**Crystals of space group P6/mmm that contain copper and their computed formation energy and lattice parameter a**

The values of formation energy and lattice parameter a below were calculated, not measured. They cover 8 crystals of space group P6/mmm that contain copper and were obtained with PET-MAD-S 1.6 in UPET 0.3.1. Unlike the other columns, the mean atomic mass follows from the formula and was not calculated.

| crystal | formation energy (eV/atom) | a (Å) | mean atomic mass (u) |
|---|---|---|---|
| Li4CuAsF3 | -1.81 | 5.1725 | 24.80 |
| CaZn3Cu2 | -0.27 | 5.2214 | 60.55 |
| LaCu2 | -0.20 | 4.3130 | 88.67 |
| LaCu5 | -0.16 | 5.1063 | 76.11 |
| CaCu5 | -0.12 | 5.0528 | 59.63 |
| Ta4Cu3 | 0.02 | 4.8991 | 130.63 |
| Nb4Cu3 | 0.03 | 4.9338 | 80.32 |
| Cu3W4 | 0.32 | 4.7786 | 132.29 |

- The highest formation energy belongs to Cu3W4. The lowest belongs to Li4CuAsF3.
- Sorting by the formation energy roughly sorts the crystals by the mean atomic mass as well, in the same direction.
- CaCu5 and LaCu2 go against the tendency. The formation energy is higher for CaCu5, at -0.12 eV/atom against -0.20 eV/atom. Its mean atomic mass is still lower, at 59.63 u against 88.67 u.